Listed in this table are 7 point defects in crystals that contain lithium, together with their gap between filled and empty levels, maximum atomic spin moment and defect formation energy. All values were calculated with r2SCAN using VASP 6.6.1.

| crystal | crystal structure | defect | gap between filled and empty levels (eV) | max. spin moment of an atom (μB) | defect formation energy (eV) |
|---|---|---|---|---|---|
| CaLiN | Pnma | Ca-on-Li antisite, cell of 24 atoms | 0.00 | 0.053 | 2.07 |
| LiCoO2 | R-3m | Co vacancy, cell of 27 atoms | 0.25 | 0.339 | 4.04 |
| Na2LiRh3O6 | C2/m | Rh-on-Na antisite, cell of 36 atoms | 1.00 | 1.538 | 4.84 |
| Li3Al2GaO6 | C2/m | Li vacancy (site 1 of 2), cell of 47 atoms | 0.00 | 0.113 | 5.44 |
| Li2SiO3 | Cmc2_1 | Li vacancy, cell of 47 atoms | 0.00 | 0.200 | 5.76 |
| LiGe2N3 | Cmc2_1 | Ge vacancy, cell of 35 atoms | 0.45 | 1.084 | 8.68 |
| KLi4NbO5 | P-1 | Li-on-Nb antisite, cell of 44 atoms | 0.39 | 0.713 | 12.54 |

A tendency is apparent: the gap between filled and empty levels is mostly larger in those crystals where the maximum atomic spin moment is larger. The defects are neutral, and their energies refer to atoms exchanged with the pure elements.